Young's modulus and bulk modulus of crystals of space group Fm-3m, a worked exercise

We begin with a table of 6 crystals of space group Fm-3m, giving the Young's modulus and bulk modulus of each as calculated with optB88-vdW in the program SIESTA.

```
crystal     Young's modulus (GPa)  bulk modulus (GPa)
Cs2AgBiBr6                   25.8               25.05
Cs2InAgBr6                   27.5               26.37
SrYPb6                       36.5               41.89
Ba2ZrPbO6                   198.6              132.71
Ba2TiPbO6                   206.5              130.69
NbAlPb2O6                   231.4              172.28
```

The highest bulk modulus in the table belongs to NbAlPb2O6, at 172.28 GPa, and the lowest to Cs2AgBiBr6, at 25.05 GPa. As a general tendency, where the bulk modulus is higher, the Young's modulus is higher too. This does not hold for every pair. Although the bulk modulus of Ba2ZrPbO6 (132.71 GPa) is higher than that of Ba2TiPbO6 (130.69 GPa), the Young's modulus of Ba2ZrPbO6 is lower: 198.6 GPa against 206.5 GPa. Of the crystals listed, 3 contain oxygen. Their mean bulk modulus is 145.23 GPa, against 31.10 GPa for the others.